With PET-OMAD-S in UPET, we calculate the bulk modulus, mean nearest-neighbour distance and Young's modulus of 15 crystals of four elements and list them below.

| crystal | structure | bulk modulus (GPa) | mean nearest-neighbour distance (Å) | Young's modulus (GPa) |
|---|---|---|---|---|
| MgZrGaRu | F-43m | 125 | 2.78 | 96 |
| Al4BiSb2As | I-42m | 51 | 2.57 | 69 |
| YSc3InN5 | Cm | 185 | 2.24 | 295 |
| Ti2NbCN2 | Imm2 | 259 | 2.11 | 402 |
| NbAu3Se3S | R3m | 37 | 2.44 | 53 |
| CsSnBrCl2 | P4/mmm | 24 | 3.01 | 26 |
| SnPb6Te6Se | R3m | 41 | 3.17 | 53 |
| AlGa3SbAs3 | P3m1 | 59 | 2.48 | 83 |
| TiNbCN | P4/mmm | 275 | 2.17 | 393 |
| AlGaIn2P4 | P3m1 | 72 | 2.41 | 89 |
| SrCa3Br2N2 | Pm | 55 | 2.60 | 88 |
| AlB5As3N3 | Cm | 165 | 1.72 | 266 |
| LaYRu4Si4 | Cmmm | 138 | 2.53 | 179 |
| Zn2Cd4TeS5 | P3m1 | 59 | 2.45 | 51 |
| Ca4ZnCdN4 | Cmmm | 82 | 2.11 | 104 |

We find the largest mean nearest-neighbour distance for SnPb6Te6Se, at 3.17 Å, and the smallest mean nearest-neighbour distance for AlB5As3N3, at 1.72 Å. The mean nearest-neighbour distance and the bulk modulus mostly move in opposite directions in this table. MgZrGaRu and NbAu3Se3S break the tendency. The mean nearest-neighbour distance is larger for MgZrGaRu (2.78 Å, against 2.44 Å), while the bulk modulus is higher for MgZrGaRu (125 GPa, against 37 GPa).

Whether all of these crystals can be made remains open, since calculations of this kind do not settle it. Some exist only on paper.